### Crystals of three elements: maximum atomic spin moment and density of states near the Fermi level

For 13 crystals of three elements, the table gives maximum atomic spin moment and density of states near the Fermi level. Everything in it was computed with LDA in VASP. Before these calculations, the structures had been relaxed with PBE, which is another method.

| crystal | structure | max. spin moment of an atom (μB) | DOS within 0.2 eV of the Fermi level (states/eV per atom) |
|---|---|---|---|
| LaMnO3 | cubic perovskite | 3.1 | 0.3 |
| CoNiSi2 | Pmm2 | 0.1 | 0.5 |
| Cr2CuS4 | P2/m | 2.6 | 0.6 |
| HfVGa4 | Pmmm | 0.6 | 0.6 |
| MnFeNi6 | P4/mmm | 3.2 | 0.9 |
| YFeCu | Imma | 1.5 | 1.1 |
| Ti3Al2Cu | P2/m | 0.0 | 1.1 |
| TiAl4Mo | F222 | 0.0 | 1.2 |
| VHI | P6_3/mmc | 2.5 | 1.3 |
| VCo2Ge | Heusler | 0.8 | 1.3 |
| MnFeB | Fmmm | 0.9 | 1.4 |
| Ni8CN | Fm-3m | 0.6 | 1.6 |
| MnCo2Ni | Pmm2 | 1.7 | 1.7 |

As far as this table goes, the maximum atomic spin moment doesn't follow the density of states near the Fermi level in any consistent way.